The table lists mean nearest-neighbour distance, formation energy and density for 9 crystals that contain copper, calculated with LDA in GPAW. Mean atomic masses are fixed by the formulas and need no calculation.

| crystal | structure | mean nearest-neighbour distance (Å) | mean atomic mass (u) | formation energy (eV/atom) | density (g/cm³) |
|---|---|---|---|---|---|
| GaCu2BS4 | I-42m | 2.05 | 41.98 | -0.57 | 4.469 |
| CrCu5 | Cmmm | 2.50 | 61.62 | 0.22 | 8.985 |
| Cu2Se | antifluorite | 2.45 | 68.69 | 0.03 | 7.530 |
| In2CuAgPt4 | P4/mmm | 2.74 | 147.67 | -0.35 | 16.012 |
| Cu2SiO4 | I-42m | 1.72 | 31.31 | -1.60 | 4.865 |
| VCu3Se3S | R3m | 2.26 | 63.82 | -0.52 | 5.407 |
| Al2CoCu | P4/mmm | 2.45 | 44.11 | -0.46 | 6.254 |
| CuSe3 | P4/mmm | 2.38 | 75.11 | 0.10 | 6.188 |
| AlCuTe2 | P3m1 | 2.52 | 86.43 | -0.23 | 5.493 |

Mean nearest-neighbour distance ranges from 1.72 Å for Cu2SiO4 to 2.74 Å for In2CuAgPt4. Crystals with a larger mean nearest-neighbour distance mostly have a higher density as well. Against this tendency, the mean nearest-neighbour distance of AlCuTe2 exceeds that of Cu2Se (2.52 Å against 2.45 Å), while its density is lower: 5.493 g/cm³ against 7.530 g/cm³.